**Calculated lattice parameter b and lattice parameter a of crystals of space group Pmc2_1 that contain phosphorus**

For 6 crystals of space group Pmc2_1 that contain phosphorus I ran LDA calculations in GPAW. The table shows the resulting lattice parameter b and lattice parameter a.

| crystal | b (Å) | a (Å) |
|---|---|---|
| KGe3P3 | 8.916 | 3.6132 |
| GaAlP2 | 6.633 | 3.8384 |
| Ga2AsP | 6.752 | 3.8990 |
| AlGaAsP | 6.754 | 3.9048 |
| Al2AsP | 6.764 | 3.9062 |
| GaInP2 | 6.883 | 3.9563 |

The lattice parameter a ranges from 3.6132 Å for KGe3P3 up to 3.9563 Å for GaInP2. In this set, the lattice parameter b and the lattice parameter a don't seem to be connected in any obvious way.